# Computed minimum direct gap and electronic permittivity of selected crystals of space group C2/m that contain oxygen

This table gives the minimum direct gap and electronic permittivity of 8 crystals of space group C2/m that contain oxygen, as obtained from PBE calculations carried out in Quantum ESPRESSO 7.5.

```
crystal    minimum direct gap (eV)  electronic relative permittivity
SiGe3O8                      1.928                               4.3
MgZnO2                       2.240                               4.2
MgV2O6                       2.627                               4.0
CaV2O6                       2.810                               3.7
Hf3SiO8                      2.830                               4.5
HfSi3O8                      3.499                               4.0
Na2CO3                       3.872                               2.3
MgH4Cl2O2                    5.452                               2.5
```

Looking down the table, one sees that the minimum direct gap mostly runs opposite to the electronic permittivity: crystals with a higher electronic permittivity usually have a smaller minimum direct gap. The trend does not hold for Hf3SiO8 and MgZnO2. Although Hf3SiO8 has the higher electronic permittivity of the two (4.5 against 4.2), its minimum direct gap is larger than that of MgZnO2 (2.830 eV against 2.240 eV). The mean electronic permittivity is 4.3 for the 3 crystals that contain silicon and 3.3 for all other entries.